## Calculated band gaps for crystals that contain oxygen

I used FLEUR with PBEsol to calculate the band gaps of the 17 crystals that contain oxygen in this table. The geometries come from an earlier relaxation with r2SCAN. The mean atomic mass needs no calculation beyond the formula itself.

| crystal | band gap (eV) | mean atomic mass (u) |
|---|---|---|
| ZnSiO3 (R-3) | 3.93 | 28.3 |
| ZrTi3O8 (P-4m2) | 2.05 | 30.2 |
| Ca2Ni2O5 (P4/mmm) | 0.00 | 30.8 |
| Ca2ScNbO6 (P4/mmm) | 1.38 | 31.4 |
| CuO (zinc blende) | 0.00 | 39.8 |
| SrTi2SnO6 (P4/mmm) | 1.50 | 39.8 |
| Sr2NiMoO6 (I4/m) | 0.59 | 42.6 |
| SrRu2O6 (P-31m) | 0.00 | 42.9 |
| CsNaNb2O6 (P4/mmm) | 1.40 | 43.8 |
| Sr2ZrHfO6 (Fm-3m) | 3.47 | 54.1 |
| Ba2NbSnO6 (Fm-3m) | 0.00 | 58.2 |
| HfSnO4 (P-4m2) | 1.94 | 60.2 |
| BiFeO3 (cubic perovskite) | 0.00 | 62.6 |
| LaCuSO (P4/nmm) | 1.57 | 62.6 |
| TaNbBi2O8 (P2) | 2.35 | 68.3 |
| Cd3HgO4 (Pm-3m) | 0.00 | 75.2 |
| Hg2O (Pn-3m) | 0.00 | 139.1 |

Set side by side, the mean atomic masses and band gaps of these crystals show no clear pattern. Similar mean atomic mass does not mean similar band gap here: ZrTi3O8 (30.2 u, 2.05 eV) and Ca2Ni2O5 (30.8 u, 0.00 eV).